# Crystals that contain bismuth: effective hole mass and density

The table below gives calculated effective hole mass and density for 6 crystals that contain bismuth, obtained with PBE as implemented in VASP 6.6.1.

```json
[
  {"crystal": "BiAsO4", "structure": "I4_1/a", "hole mass (mₑ)": 1.05, "density (g/cm³)": 7.3},
  {"crystal": "NbBiO4", "structure": "Cmmm", "hole mass (mₑ)": 0.38, "density (g/cm³)": 7.0},
  {"crystal": "ZnBi2S4", "structure": "I-42d", "hole mass (mₑ)": 2.43, "density (g/cm³)": 5.5},
  {"crystal": "BiSbS3", "structure": "C2", "hole mass (mₑ)": 1.06, "density (g/cm³)": 4.9},
  {"crystal": "Ca6BiPCl6", "structure": "P4/mmm", "hole mass (mₑ)": 0.38, "density (g/cm³)": 2.8},
  {"crystal": "K3BiSbCl9", "structure": "P3m1", "hole mass (mₑ)": 0.99, "density (g/cm³)": 2.7}
]
```

Within this table, density and effective hole mass show no clear relationship.